## Table of ionisation energy, band gap and electron affinity for films that contain phosphorus

None of the numbers below were measured. The ionisation energy, band gap and electron affinity of these 11 films that contain phosphorus were calculated with LDA in VASP. The structures themselves were not relaxed in these calculations. That step had been done earlier with PBEsol.

```
crystal           crystal structure    film  ionisation energy (eV)  band gap (eV)  electron affinity (eV)
CaLiP(10-10)                  P-62m   6.0 Å                   3.286           0.70                   2.587
AlGaPN(11-20)                  P3m1   3.5 Å                   5.843           2.45                   3.392
TlSbPBr(11-20)                  R3m   4.0 Å                   4.894           1.03                   3.868
Al5As4P(100)                   Imm2   4.0 Å                   5.891           1.93                   3.964
Al3AsP2(11-20)                 P3m1   3.9 Å                   6.059           2.04                   4.016
AlIn2AsP2(11-20)               P3m1   8.2 Å                   5.454           1.18                   4.270
AlIn2P3(100)                  I-4m2   8.1 Å                   5.520           1.17                   4.353
Al6As5P(010)                     Cm  18.0 Å                   5.571           0.88                   4.691
BP(10-10)                  wurtzite  11.0 Å                   5.191           0.47                   4.722
Al2AsP(11-20)                   R3m  17.7 Å                   5.636           0.91                   4.727
AlP(11-20)                 wurtzite   5.8 Å                   5.939           1.21                   4.732
```

Crystals with a higher ionisation energy tend to have a larger band gap as well, though not in every case. The trend does not hold for Al2AsP(11-20) and AlIn2AsP2(11-20). With 5.636 eV against 5.454 eV, Al2AsP(11-20) is the one whose ionisation energy is higher, but its band gap is smaller (0.91 eV against 1.18 eV). Although the ionisation energy of AlGaPN(11-20) (5.843 eV) is close to that of AlP(11-20) (5.939 eV), the two differ clearly in band gap: 2.45 eV for AlGaPN(11-20), 1.21 eV for AlP(11-20).